### Calculated change in volume per atom, maximum gap near the Fermi level and distance to the site's neighbours, point defects in crystals that contain silicon

The change in volume per atom, maximum gap near the Fermi level and distance to the site's neighbours given here for 6 point defects in crystals that contain silicon came from HSEsol calculations run in the unnamed plane-wave code.

```
crystal	crystal structure	defect	change in volume (%)	max. gap near the Fermi level (eV)	mean distance to neighbours (Å)
BaSi2	Pnma	Ru-doped, cell of 24 atoms	-0.2	0.3	2.43
Si	Cmcm	Co-doped, cell of 60 atoms	-0.3	0.5	2.30
Ag2HgSiS4	I-42m	Ga-doped, cell of 32 atoms	-0.5	0.7	2.46
SiC	R3m	3.12% Se	2.2	0.7	2.30
SiO2	Ibam	H-doped, cell of 54 atoms	3.8	3.9	1.80
Y2Si2O7	C2/m	25% Sc	-3.3	6.6	2.12
```

Where the distance to the site's neighbours was larger, the maximum gap near the Fermi level was mostly smaller. An example that did not follow was Ga-doped Ag2HgSiS4 against Co-doped Si. The distance to the site's neighbours was 2.46 Å for Ga-doped Ag2HgSiS4 and 2.30 Å for Co-doped Si, yet the maximum gap near the Fermi level of Ga-doped Ag2HgSiS4 (0.7 eV) was larger than that of Co-doped Si (0.5 eV). At the two ends of the range of maximum gap near the Fermi level stood Y2Si2O7 with 25% Sc with 6.6 eV and Ru-doped BaSi2 with 0.3 eV.